In this exercise we work with 13 crystals of space group Pm that contain nitrogen, whose formation energy and mean nearest-neighbour distance were computed at the PET-MAD-S 1.6 level in UPET. These calculations say nothing about whether each crystal can be made, and some are known only on paper.

| crystal | formation energy (eV/atom) | mean nearest-neighbour distance (Å) |
|---|---|---|
| Hf3Si2GeN8 | -1.1922 | 1.8457 |
| HfSiGe3SnN8 | -0.4571 | 1.8468 |
| ZrHf2CN2 | -1.7087 | 2.2664 |
| SiGe5N8 | -0.3680 | 1.8020 |
| Al3InAsPN2 | -0.6109 | 2.0438 |
| AlGa2SbN4 | -0.3769 | 1.9338 |
| Si2GePb3N8 | 0.1919 | 1.8767 |
| ScInN2 | -1.0730 | 2.2589 |
| Al3BN4 | -1.3570 | 1.7302 |
| YAl3N4 | -1.5234 | 1.9177 |
| Ta8CN7 | -0.8696 | 2.0087 |
| Al4PN3 | -1.1614 | 1.9506 |
| Ga3AlN4 | -0.9185 | 1.9170 |

If the crystals are sorted by mean nearest-neighbour distance, the formation energy column does not follow in any clear way. The 4 crystals that contain germanium have a mean formation energy of -0.4563 eV/atom. The others average -1.0666 eV/atom.